The formation energy, lattice parameter c and mean nearest-neighbour distance in the following table were computed in the unnamed plane-wave code with r2SCAN+SOC, for 8 crystals of space group Pmm2 that contain nitrogen.

```
crystal	formation energy (eV/atom)	c (Å)	mean nearest-neighbour distance (Å)
HfNbN2	-1.3864	5.2217	2.249
ZrNb3N4	-1.4347	5.2328	2.210
TaMoCN	-0.7590	5.0687	2.206
TiTa2NbN4	-1.3847	5.0772	2.201
Nb3MoN4	-1.0522	5.1041	2.189
Ta2NbVN4	-1.2930	5.0171	2.171
Nb3VN4	-1.2649	5.0619	2.154
NbVN2	-1.2719	4.9202	2.129
```

There is a general tendency for the mean nearest-neighbour distance and the lattice parameter c to rise together, though not in every case. Compare TaMoCN and Nb3MoN4: the mean nearest-neighbour distance is larger for TaMoCN (2.206 Å, against 2.189 Å), but the lattice parameter c is smaller (5.0687 Å, against 5.1041 Å). On average, the lattice parameter c is 4.9997 Å for the 3 crystals that contain vanadium and 5.1409 Å for the remaining ones. ZrNb3N4 has the largest lattice parameter c in the table, 5.2328 Å, and NbVN2 the smallest, 4.9202 Å. Keep in mind that these calculations say nothing about whether each crystal can actually be made. Some of them are known only on paper.